Take 7 crystals that contain hafnium. Their formation energy and mean nearest-neighbour distance were worked out with SevenNet-0 in SevenNet, and that is what the table shows.

```
crystal     structure  formation energy (eV/atom)  mean nearest-neighbour distance (Å)
ZrHf3O8          Amm2                     −3.4846                               2.0697
BaSrZrHfO6      F-43m                     −3.3268                               2.2642
HfTi3O8         P-4m2                     −3.0769                               1.9465
CaZrHfPbO6      F-43m                     −2.8420                               2.2423
HfV3N4           Cmmm                     −1.1733                               2.0830
HfCoNiSi2        F222                     −0.7890                               2.3702
HfNi2Si2       I4/mmm                     −0.7783                               2.3885
```

The formation energy and the mean nearest-neighbour distance go the same way on the whole, in that the higher the one, the larger the other, as a rule rather than without fail. An exception is HfV3N4: its formation energy is higher than that of BaSrZrHfO6 (−1.1733 eV/atom against −3.3268 eV/atom), yet its mean nearest-neighbour distance is smaller (2.0830 Å against 2.2642 Å). HfNi2Si2 comes out with the largest mean nearest-neighbour distance in the table, 2.3885 Å, while HfTi3O8 has the smallest, 1.9465 Å.